## Crystals of four elements: Debye temperature and longitudinal speed of sound

We calculated the Debye temperature and longitudinal speed of sound of 10 crystals of four elements with PBEsol, using the unnamed code. The results are shown in the table below. The mean atomic mass in the table comes from the formula of each crystal, not from the calculations.

| crystal | elastic Debye temperature (K) | longitudinal speed of sound (km/s) | mean atomic mass (u) |
|---|---|---|---|
| ZnHg3Te2S2 (Cm) | 166 | 3.2 | 123 |
| Al3InSbAs3 (Cm) | 307 | 4.9 | 68 |
| LuAlIn2O6 (R3) | 464 | 6.0 | 53 |
| GaAuSnS4 (I-4) | 201 | 3.3 | 73 |
| Cs4GeSnCl12 (R-3m) | 140 | 2.3 | 64 |
| ZnGa2SnN4 (I-42m) | 519 | 6.6 | 47 |
| Ga4BSb2As3 (R3m) | 317 | 4.7 | 76 |
| GaIn3AsP3 (Pm) | 300 | 4.8 | 73 |
| AlGa2In3P6 (P31m) | 353 | 5.4 | 58 |
| Zn3TeSeS (Imm2) | 271 | 4.4 | 72 |

In this table, a higher longitudinal speed of sound mostly comes with a higher Debye temperature. We should read this as a tendency, since not every pair of crystals follows it. Al3InSbAs3 does not follow this pattern. Its longitudinal speed of sound of 4.9 km/s is higher than the 4.7 km/s of Ga4BSb2As3, yet its Debye temperature, 307 K, is lower than that of Ga4BSb2As3 (317 K). The 3 crystals that contain sulfur have a mean Debye temperature of 213 K, while the rest have a mean of 343 K. The crystal with the highest Debye temperature is ZnGa2SnN4 (519 K), and the one with the lowest Debye temperature is Cs4GeSnCl12 (140 K).